### Elastic constant C11, elastic constant C12, mean nearest-neighbour distance and elastic constant C44 of crystals of space group P-6m2

We calculated the elastic constant C11, elastic constant C12, mean nearest-neighbour distance and elastic constant C44 of 16 crystals of space group P-6m2 with MACE-MPA-0 in MACE. The results are collected in the table below.

```
crystal     C11 (GPa)  C12 (GPa)  mean nearest-neighbour distance (Å)  C44 (GPa)
RbPb2AsBr2      33.89         18                                3.235      13.45
Na6GeSe         25.82         18                                2.972       6.65
MgInAu2Sn       74.18         51                                2.813      18.86
Cu3Au3Sn2       86.65         83                                2.778      28.35
CuRu3          465.06        168                                2.644      96.91
Pd4PtGe        208.61        216                                2.619      15.52
In2Ni3Ag       166.37         79                                2.612      29.57
InNi2Ag        126.59         74                                2.604      30.48
CoNiRu2        427.84        186                                2.564     114.01
Pd2Ru2SiGe     255.73        327                                2.515      60.20
Co6RuW         417.94        160                                2.506     108.27
TaMnFe4        266.44        101                                2.473      74.48
Co4GeSn        273.58        196                                2.415      21.52
HfNb5N6        581.74        192                                2.223     181.45
Sc2PdSnO6      170.33        204                                2.057      55.11
Y2AlCoO6       209.12        115                                1.967     101.01
```

Crystals with a higher elastic constant C44 mostly have a smaller mean nearest-neighbour distance. This is a tendency, not a strict rule. CuRu3 and Co4GeSn do not follow this tendency. CuRu3 has the higher elastic constant C44 (96.91 GPa against 21.52 GPa), but its mean nearest-neighbour distance is larger (2.644 Å against 2.415 Å). Of all crystals in the table, RbPb2AsBr2 has the largest mean nearest-neighbour distance and Y2AlCoO6 the smallest.